# Shear modulus and lattice parameter a results for crystals with the Heusler structure

For 12 crystals with the Heusler structure, the shear modulus and lattice parameter a were calculated at the PBEsol level in VASP. The results are tabulated below.

| crystal | shear modulus (GPa) | a (Å) |
|---|---|---|
| Ta2CoMo | 97.7 | 6.2398 |
| LaCdHg2 | 20.4 | 7.2942 |
| Lu2MgIn | 29.2 | 7.2642 |
| VInFe2 | 89.0 | 5.8864 |
| TiInAg2 | 27.1 | 6.5427 |
| ScZn2Ni | 27.8 | 6.0956 |
| AlGaNi2 | 62.3 | 5.7321 |
| Sc2NiPd | 44.7 | 6.4061 |
| VAlFe2 | 147.3 | 5.6396 |
| Sc2AgAu | 37.6 | 6.7328 |
| VGaFe2 | 133.3 | 5.6445 |
| Li2AgAu | 15.8 | 6.1519 |

A higher shear modulus mostly went together with a smaller lattice parameter a. The trend did not hold for Lu2MgIn compared with Li2AgAu. Although Lu2MgIn had the higher shear modulus (29.2 GPa versus 15.8 GPa), its lattice parameter a (7.2642 Å) was larger than that of Li2AgAu (6.1519 Å). In the series VAlFe2 147.3 GPa, VGaFe2 133.3 GPa, VInFe2 89.0 GPa, where one element moved down a group, the shear modulus fell at each step.